**Films that contain titanium compared by maximum atomic spin moment, density of states near the Fermi level and work function**

We calculated the maximum atomic spin moment, density of states near the Fermi level and work function for 14 films that contain titanium, using PBEsol in VASP 6.6.1, and collected the results in the table that follows. The geometries used here come from an earlier relaxation with PBE.

\begin{tabular}{lrrrrr}
\hline
crystal & crystal structure & film & max. spin moment of an atom (μB) & DOS within 0.2 eV of the Fermi level (states/eV per atom) & work function (eV) \\
\hline
Ti2Fe(001) & – & 12 Å, Fe at the surface & 2.44 & 1.772 & 4.2 \\
Ti3Ag(111) & Cu3Au type & 4.7 Å & 0.26 & 1.639 & 4.2 \\
TiIn(11-20) & WC type & 9.3 Å & 0.36 & 1.265 & 3.8 \\
Ti4Ag(10-10) & – & 13 Å, Ag at the surface & 0.65 & 1.069 & 4.4 \\
TiAgGe(10-10) & – & 12 Å, Ag at the surface & 0.64 & 0.834 & 3.9 \\
Ti3Ag2PdGe3(10-10) & – & 12 Å, Pd at the surface & 0.66 & 0.801 & 3.8 \\
TiInAs2(11-20) & P3m1 & 8.4 Å & 0.19 & 0.652 & 4.7 \\
TiVGe4(110) & F222 & 8.6 Å & 1.45 & 0.633 & 4.1 \\
TiRuO4(100) & Cmmm & 6.5 Å & 1.21 & 0.526 & 5.8 \\
KTiS2(11-20) & R-3m & 5.5 Å & 0.29 & 0.486 & 3.2 \\
TiMo2N3(11-20) & – & 9 Å, Ti at the surface & 0.36 & 0.457 & 3.8 \\
TiTaO4(100) & I-4m2 & 7.9 Å & 0.54 & 0.448 & 3.7 \\
TiVO4(100) & I-4m2 & 7.5 Å & 1.03 & 0.395 & 4.7 \\
Ti2CrN3(010) & Immm & 8.4 Å & 2.75 & 0.375 & 3.5 \\
\hline
\end{tabular}

Knowing the maximum atomic spin moment of a crystal here doesn't tell you much about its density of states near the Fermi level, since the two aren't related in any obvious way. Ti2CrN3(010) comes out with the largest maximum atomic spin moment in the table, 2.75 μB, while TiInAs2(11-20) has the smallest, 0.19 μB.